Crystals that contain selenium: elastic constant C13, elastic constant C33, elastic constant C12 and mean nearest-neighbour distance

The table covers 11 crystals that contain selenium. Each row gives elastic constant C13, elastic constant C33, elastic constant C12 and mean nearest-neighbour distance as calculated with PET-OMat-S+D3(BJ), using UPET 0.3.1.

```
crystal         structure  C13 (GPa)  C33 (GPa)  C12 (GPa)  mean nearest-neighbour distance (Å)
YAgTeSe               R3m         47       72.6      44.41                                 2.89
Cd2HgTe2Se           P3m1         29       67.4      33.68                                 2.75
MgCd2Te2Se           P3m1         29       66.9      33.12                                 2.70
ZrSeS               P-3m1         13       51.0      24.08                                 2.62
GaInSe3               R3m         16       50.2      32.59                                 2.52
Ga2TeSe            P6_3mc          9       38.7      21.44                                 2.52
Al5Ga3Te2Se3S3       P3m1         11       38.0      21.89                                 2.46
Sc2SeS2             P-3m1         12       71.4      26.52                                 2.45
MoSeS                 R3m         18       64.2      50.46                                 2.44
ZnBeTeSe             P3m1         30      136.9      43.40                                 2.33
Ga4SeC2S              I-4         75      158.6      65.05                                 2.10
```

Here the mean nearest-neighbour distance and the elastic constant C12 seem unrelated, at least in any way the table makes clear. YAgTeSe has the largest mean nearest-neighbour distance in the table, 2.89 Å, and Ga4SeC2S the smallest, 2.10 Å.